A look at the net spin moment per atom and density of states near the Fermi level of films that contain nickel

I ran r2SCAN+rVV10 calculations in the unnamed plane-wave code for 9 films that contain nickel, and the table collects the resulting net spin moment per atom and density of states near the Fermi level. Before these calculations, I had relaxed the crystal structures with PBE.

```
crystal	crystal structure	film	net moment per atom (μB)	DOS within 0.2 eV of the Fermi level (states/eV per atom)
NiPdRh(0001)	–	14 Å, Ni at the surface	0.852	1.07
Ga2Fe3Ni3(111)	–	8 Å, Ni at the surface	1.198	0.49
HfCo2Ni2As2(001)	–	8 Å, Co at the surface	0.536	0.83
HfFe2Ni2As2(001)	–	8 Å, Fe at the surface	0.896	0.70
FeNi(101)	P4/mmm	12.3 Å	1.802	0.72
MnFeNi(110)	I4mm	6.9 Å	2.450	0.67
Ni3Ir(11-20)	R-3m	6.5 Å	0.802	1.14
MnCo2Ni(110)	Pmm2	6.1 Å	2.043	0.82
TiZn2Ni2Au(110)	P4mm	8.4 Å	0.051	0.58
```

The net spin moment per atom tells me little about the density of states near the Fermi level here. The two do not seem to be related in any clear way. Ni3Ir(11-20) has the highest density of states near the Fermi level here (1.14 states/eV per atom), while Ga2Fe3Ni3(111) sits at the other end with 0.49 states/eV per atom. The 4 crystals that contain iron average 0.65 states/eV per atom in density of states near the Fermi level. The remaining ones average 0.89 states/eV per atom.